Calculated density of states near the Fermi level and change in volume per atom for cadmium-doped crystals

The table below lists the density of states near the Fermi level and change in volume per atom of 8 cadmium-doped crystals, all calculated with PBEsol in VASP.

| crystal | crystal structure | defect | DOS within 0.4 eV of the Fermi level (states/eV per atom) | change in volume (%) |
|---|---|---|---|---|
| Li3Mg2 | P3m1 | Cd-doped, cell of 40 atoms | 0.436 | -1.161 |
| IrSn2 | fluorite | Cd-doped, cell of 24 atoms | 0.458 | -0.267 |
| In3Ni2 | P-3m1 | Cd-doped, cell of 30 atoms | 0.361 | -0.195 |
| In7Pt3 | Im-3m | Cd-doped, cell of 40 atoms | 0.258 | -0.139 |
| MgPd5P | P4/mmm | Cd-doped, cell of 28 atoms | 0.333 | 0.677 |
| LaAl2Ge2 | P-3m1 | Cd-doped, cell of 30 atoms | 0.351 | 0.940 |
| SrAl2GaAs | P3m1 | Cd-doped, cell of 30 atoms | 0.301 | 1.269 |
| Ga4PN3 | P3m1 | Cd-doped, cell of 32 atoms | 0.056 | 1.494 |

Compare the change in volume per atom with the density of states near the Fermi level: where the first is larger, the second is usually lower. Compare Cd-doped LaAl2Ge2 with Cd-doped In7Pt3. Although Cd-doped LaAl2Ge2 has the larger change in volume per atom of the two (0.940 % against -0.139 %), its density of states near the Fermi level of 0.351 states/eV per atom is higher than the 0.258 states/eV per atom of Cd-doped In7Pt3. The density of states near the Fermi level is highest for Cd-doped IrSn2, at 0.458 states/eV per atom, and lowest for Cd-doped Ga4PN3, at 0.056 states/eV per atom.